### Crystals that contain nitrogen, with minimum optical phonon frequency and maximum zone-centre phonon frequency without LO shift

This table holds calculated minimum optical phonon frequency and maximum zone-centre phonon frequency without LO shift for 13 crystals that contain nitrogen. The method is PET-OMat-S, and the program is UPET.

| crystal | min. optical phonon at Γ (cm⁻¹) | max. phonon at Γ, no LO shift (cm⁻¹) |
|---|---|---|
| ScAlInN3 (P4mm) | -203 | 746.32 |
| Al2TeN (R-3m) | -180 | 333.05 |
| Cr2W4CN (P-3m1) | -94 | 658.37 |
| CrMo7N8 (P3m1) | -89 | 627.41 |
| Ga3CoN (R3m) | -71 | 472.38 |
| Sc5NiN6 (P-3m1) | 34 | 622.09 |
| AlGa5As5N (Pm) | 50 | 483.35 |
| Hf2SN2 (P6_3/mmc) | 52 | 615.07 |
| In4PN3 (P-43m) | 91 | 464.52 |
| Al3InN4 (P3m1) | 99 | 799.96 |
| ZrNb2MoN4 (Cm) | 120 | 537.32 |
| MgGeN2 (R3m) | 146 | 784.10 |
| ScAlN2 (R3m) | 170 | 679.02 |

Between the minimum optical phonon frequency and the maximum zone-centre phonon frequency without LO shift there is no clear pattern here. A word on the phonon table. Negative values mark imaginary frequencies, and a structure with an imaginary frequency is not stable in this form.